The following table contains calculated values: the elastic constant C13, Poisson's ratio and Debye temperature of 12 crystals of three elements, obtained with EAM in LAMMPS.

| crystal | structure | C13 (GPa) | Poisson's ratio | elastic Debye temperature (K) |
|---|---|---|---|---|
| AlNiCu2 | P3m1 | 41.79 | 0.3309 | 285.5 |
| Ti2Al2Cu | R3m | 52.93 | 0.3498 | 336.4 |
| MgZr2Ti | P4/mmm | 87.32 | 0.3545 | 310.4 |
| Co3Ni2Ag | P-3m1 | 88.50 | 0.3506 | 330.3 |
| Co2CuAg | R3m | 93.57 | 0.3625 | 303.7 |
| FeNi2Pt | R-3m | 102.74 | 0.3555 | 295.0 |
| NiCuPt | P3m1 | 109.53 | 0.3593 | 274.8 |
| Zr2CuPt | P4/mmm | 125.72 | 0.3680 | 247.6 |
| Fe12PdPt3 | I4/mmm | 143.98 | 0.3788 | 271.0 |
| CoNi6Pd | P4/mmm | 144.38 | 0.3197 | 404.6 |
| NiCu2Pt | P4/mmm | 154.78 | 0.3525 | 308.1 |
| FeAuPt2 | P4/mmm | 220.37 | 0.3779 | 258.9 |

- The highest Poisson's ratio is found for Fe12PdPt3 and the lowest for CoNi6Pd.
- On the whole, the crystals with the higher Debye temperature are those with the lower Poisson's ratio.
- An exception is MgZr2Ti. Its Debye temperature of 310.4 K exceeds the 285.5 K of AlNiCu2, but its Poisson's ratio, 0.3545, is higher than that of AlNiCu2, 0.3309.
- Likewise, Fe12PdPt3 has a higher Debye temperature than Zr2CuPt, 271.0 K as opposed to 247.6 K, but its Poisson's ratio of 0.3788 is higher than that of Zr2CuPt, which is 0.3680.
- Of the crystals in the table, 3 contain iron. Their mean Poisson's ratio is 0.3707, and that of the others 0.3498.